The table lists maximum gap near the Fermi level and maximum atomic spin moment for 9 point defects in crystals that contain oxygen, all calculated with r2SCAN+rVV10 in VASP. These calculations used structures relaxed previously with PBE.

```
crystal    crystal structure                        defect  max. gap near the Fermi level (eV)  max. spin moment of an atom (μB)
ZrHfTi2O8               Imm2    Nb-doped, cell of 36 atoms                                 2.7                               0.3
HfO2                  P2_1/c                      12.5% Nb                                 3.0                               0.8
BiFeO3                   R3c    La-doped, cell of 30 atoms                                 1.5                               4.0
Hf3GeO8                P-43m  Hf vacancy, cell of 23 atoms                                 4.2                               0.6
NiCO3                   R-3c    Co-doped, cell of 40 atoms                                 1.8                               2.7
TiSiO4                  Cmmm     V-doped, cell of 24 atoms                                 0.8                               0.9
ZrHfO4                 P-4m2  Hf vacancy, cell of 23 atoms                                 2.8                               0.7
TiO2                    Pnma     V-doped, cell of 24 atoms                                 2.2                               0.9
YScB2O6                  R-3   B vacancy, cell of 39 atoms                                 3.7                               0.6
```

Of the crystals listed, La-doped BiFeO3 had the largest maximum atomic spin moment, 4.0 μB, and Nb-doped ZrHfTi2O8 the smallest maximum atomic spin moment, 0.3 μB. A tendency showed between maximum atomic spin moment and maximum gap near the Fermi level: as one rose, the other mostly fell. The comparison of HfO2 with 12.5% Nb with Nb-doped ZrHfTi2O8 ran the other way. With 0.8 μB against 0.3 μB, HfO2 with 12.5% Nb had the larger maximum atomic spin moment, yet its maximum gap near the Fermi level of 3.0 eV was larger than the 2.7 eV of Nb-doped ZrHfTi2O8. Crystals that contain hafnium, 4 in all, averaged 0.6 μB in maximum atomic spin moment, against 1.8 μB for the remaining ones.